Mean nearest-neighbour distance and band gap computed for a set of crystals of space group P1

What follows are 10 crystals of space group P1 with their mean nearest-neighbour distance and band gap. Every value comes from our own PBE+D3(BJ) calculations in VASP.

```
crystal       mean nearest-neighbour distance (Å)  band gap (eV)
Mg2Zn2Br3Cl5                                 2.52            3.7
TeSe5                                        2.49            0.3
YTaBr7Cl                                     2.54            1.5
SbAsP2                                       2.43            0.0
Sb3As5O12                                    1.84            3.2
HfTiBr5Cl3                                   2.41            1.7
TaNbW2S8                                     2.42            0.0
ZrBr3Cl                                      2.51            2.8
Zr2Br3Cl5                                    2.44            3.1
SeS5                                         2.10            1.6
```

Knowing the mean nearest-neighbour distance of a crystal here does not tell you much about its band gap. No crystal in the table has a mean nearest-neighbour distance above that of YTaBr7Cl (2.54 Å) or below that of Sb3As5O12 (1.84 Å).